**Computed maximum zone-centre phonon frequency without LO shift and mean nearest-neighbour distance for crystals with the cubic perovskite structure**

Calculated with SevenNet-l3i5 in SevenNet, the maximum zone-centre phonon frequency without LO shift and mean nearest-neighbour distance of 10 crystals with the cubic perovskite structure are collected in the table below. Unlike the other columns, the mean atomic mass comes from the formula rather than from the calculations.

```
crystal  max. phonon at Γ, no LO shift (cm⁻¹)  mean atomic mass (u)  mean nearest-neighbour distance (Å)
TlSnF3                                 156.85                  76.0                               2.5539
KHgCl3                                 214.64                  69.2                               2.8916
LaFeS3                                 273.13                  58.2                               2.4508
LaNbO3                                 663.77                  56.0                               2.2162
BaZrO3                                 471.77                  55.3                               2.3040
KTaO3                                  508.10                  53.6                               2.1548
BaTiO3                                 454.91                  46.6                               2.1845
SrTiO3                                 504.63                  36.7                               2.1352
CaTiO3                                 554.46                  27.2                               2.1051
MgTiO3                                 614.26                  24.0                               2.0800
```

Crystals with a larger mean nearest-neighbour distance mostly have a higher mean atomic mass as well. An exception is KHgCl3 against TlSnF3: KHgCl3 has the larger mean nearest-neighbour distance of the two (2.8916 Å against 2.5539 Å), yet its mean atomic mass of 69.2 u is lower than that of TlSnF3 (76.0 u). Along the series MgTiO3 2.0800 Å, CaTiO3 2.1051 Å, SrTiO3 2.1352 Å, BaTiO3 2.1845 Å, where one element moves down its group, the mean nearest-neighbour distance rises at each step.